### A table of crystals of space group P4mm and their volumes per atom

Below are calculated volumes per atom for 7 crystals of space group P4mm. The calculations used PBE and ran in the unnamed code. One column needs no calculation. The mean atomic mass comes straight from the formula.

| crystal | volume per atom (Å³) | mean atomic mass (u) |
|---|---|---|
| SnBi3O | 40.64 | 152.33 |
| HgPt3Ru | 24.79 | 177.38 |
| Al3NiSi | 17.82 | 33.54 |
| MgIr4C3 | 16.04 | 103.65 |
| WSi2C3 | 15.39 | 46.01 |
| BaZrO3 | 15.10 | 55.31 |
| CaScB2 | 14.88 | 26.66 |

The volume per atom ranges from 14.88 Å³ for CaScB2 up to 40.64 Å³ for SnBi3O. As a rule, the volume per atom goes up with the mean atomic mass. It is a tendency, not a law. Not every crystal fits. BaZrO3 has a higher mean atomic mass than Al3NiSi, 55.31 u against 33.54 u. Yet its volume per atom is smaller, 15.10 Å³ against 17.82 Å³.